### The magnetocrystalline anisotropy energy, volume per atom and density of crystals that contain aluminium from calculation

All values in the table were calculated with LDA in the unnamed code and give the magnetocrystalline anisotropy energy, volume per atom and density of 6 crystals that contain aluminium.

| crystal | structure | magnetic anisotropy, positive for an easy axis (meV/atom) | volume per atom (Å³) | density (g/cm³) |
|---|---|---|---|---|
| Al3Fe5 | Cmmm | −0.013 | 10.79 | 6.9 |
| AlFe3 | Fm-3m | 0.000 | 10.84 | 7.5 |
| AlFe7 | I4/mmm | −0.010 | 10.56 | 8.2 |
| MnAlNiRh | Pmmm | −0.094 | 12.22 | 8.3 |
| MnAlNiAu | Pmmm | −0.077 | 12.89 | 10.9 |
| MnAlNiIr | Pmmm | −0.884 | 12.36 | 11.2 |

- Where the density is higher, the magnetocrystalline anisotropy energy is mostly lower.
- Compared with Al3Fe5, AlFe3 has the higher density (7.5 g/cm³ against 6.9 g/cm³), yet its magnetocrystalline anisotropy energy is higher, at 0.000 meV/atom against −0.013 meV/atom.
- Among these crystals, AlFe3 has the highest magnetocrystalline anisotropy energy, at 0.000 meV/atom, and MnAlNiIr the lowest magnetocrystalline anisotropy energy, at −0.884 meV/atom.
- The mean magnetocrystalline anisotropy energy is −0.352 meV/atom for the 3 crystals that contain nickel and −0.008 meV/atom for the others.